# Lattice parameter a, Fermi velocity and bulk modulus calculated for crystals of the Cu3Au type

Using GPAW 26.7.0 with PBE, we computed the lattice parameter a, Fermi velocity and bulk modulus of 11 crystals of the Cu3Au type. The results are listed in the table.

\begin{tabular}{lrrr}
\hline
crystal & a (Å) & mean Fermi velocity (×10⁵ m/s) & bulk modulus (GPa) \\
\hline
Mg3Bi & 4.610 & 10.2 & 40.1 \\
LuTl3 & 4.740 & 7.0 & 46.2 \\
YSn3 & 4.715 & 6.9 & 57.9 \\
Au3Pt & 4.122 & 6.4 & 159.9 \\
PtW3 & 3.986 & 6.1 & 297.8 \\
Mg3Sc & 4.511 & 4.3 & 43.4 \\
CdPt3 & 4.035 & 4.2 & 188.3 \\
YZr3 & 4.628 & 3.5 & 73.3 \\
Fe3Sb & 3.841 & 3.2 & 119.4 \\
CeZr3 & 4.600 & 3.0 & 74.0 \\
GaFe3 & 3.669 & 2.7 & 172.8 \\
\hline
\end{tabular}

I found that a larger lattice parameter a usually went together with a lower bulk modulus. YZr3 and Mg3Sc went against this. With 4.628 Å, YZr3 had a larger lattice parameter a than Mg3Sc, which had 4.511 Å. Even so, the bulk modulus of YZr3, 73.3 GPa, was higher than that of Mg3Sc, 43.4 GPa. The mean lattice parameter a was 4.048 Å for the 3 crystals that contain platinum and 4.414 Å for the remaining ones.